9 nitrogen interstitials listed. Their defect formation energy and gap between filled and empty levels were calculated with PBEsol, run in SIESTA.

| crystal | crystal structure | defect | defect formation energy (eV) | gap between filled and empty levels (eV) |
|---|---|---|---|---|
| Y3Al2InN6 | P31m | N interstitial, cell of 37 atoms | 1.13 | 0.290 |
| Si2GeN4 | P2_1/m | N interstitial, cell of 29 atoms | 4.31 | 0.869 |
| ScGaIn4N6 | C2/m | N interstitial, cell of 25 atoms | 2.33 | 0.000 |
| B2PN | Cm | N interstitial, cell of 37 atoms | 2.34 | 0.000 |
| ScAlIn2N4 | Cmmm | N interstitial, cell of 33 atoms | 2.75 | 0.000 |
| GaN | wurtzite | N interstitial, cell of 37 atoms | 5.99 | 0.000 |
| Si3N4 | I-43d | N interstitial, cell of 29 atoms | 4.33 | 0.100 |
| BC2N | P222_1 | N interstitial, −0.8% biaxial strain in the (010) plane, cell of 65 atoms | 7.78 | 0.858 |
| AlN | wurtzite | N interstitial, −0.5% biaxial strain in the (0001) plane, cell of 37 atoms | 4.58 | 0.158 |

Gap between filled and empty levels shows no clear dependence on defect formation energy in these rows. The N interstitial in Si2GeN4 and the N interstitial in Si3N4 barely differ in defect formation energy (4.31 eV, 4.33 eV). In gap between filled and empty levels they are well apart (0.869 eV, 0.100 eV).